# Crystals that contain barium compared by volume per atom, density and formation energy

For 13 crystals that contain barium, the volume per atom, density and formation energy below were computed with SevenNet-0+D3(BJ) using SevenNet 0.13.0. No calculation is needed for the mean atomic mass: the formula gives it.

```
crystal,structure,mean atomic mass (u),volume per atom (Å³),density (g/cm³),formation energy (eV/atom)
Ba2Al3GaO8,P3,39.52,15.36,4.273,-2.9314
BaSi2O5,C2/m,34.19,11.30,5.025,-2.7863
BaTi2O5,C2,39.13,12.86,5.054,-3.1959
BaSrTe2O6,Pm,57.61,17.61,5.434,-2.0498
Ba2SrZr2Nb2O12,R-3m,48.55,14.73,5.472,-3.0706
BaSrTi2O6,I4mm,41.67,12.56,5.507,-3.2418
BaSrTi2O6,Amm2,41.67,12.56,5.510,-3.2489
BaSrZrTiO6,P4/n,46.00,13.55,5.636,-3.2908
BaLa2ZrO6,P2_1/c,60.24,17.05,5.867,-3.2521
BaSrTiSnO6,Pmmm,48.75,13.23,6.119,-2.7997
Ba2NbBiO6,Amm2,67.25,16.89,6.612,-2.4624
Ba2NbBiO6,I4/m,67.25,16.00,6.981,-2.5451
Ba2TaBiO6,C2/m,76.06,15.94,7.921,-2.6682
```

In most pairs of crystals, the one with the larger volume per atom also has the higher mean atomic mass. The trend fails for BaSrTe2O6 against Ba2TaBiO6. With the larger volume per atom (17.61 Å³ against 15.94 Å³), BaSrTe2O6 has the lower mean atomic mass (57.61 u against 76.06 u). Ba2Al3GaO8 and BaSrTiSnO6 form one more exception, as Ba2Al3GaO8 has the larger volume per atom of the two (15.36 Å³ and 13.23 Å³) but a lower mean atomic mass (39.52 u and 48.75 u). The volume per atom ranges from 11.30 Å³ for BaSi2O5 to 17.61 Å³ for BaSrTe2O6.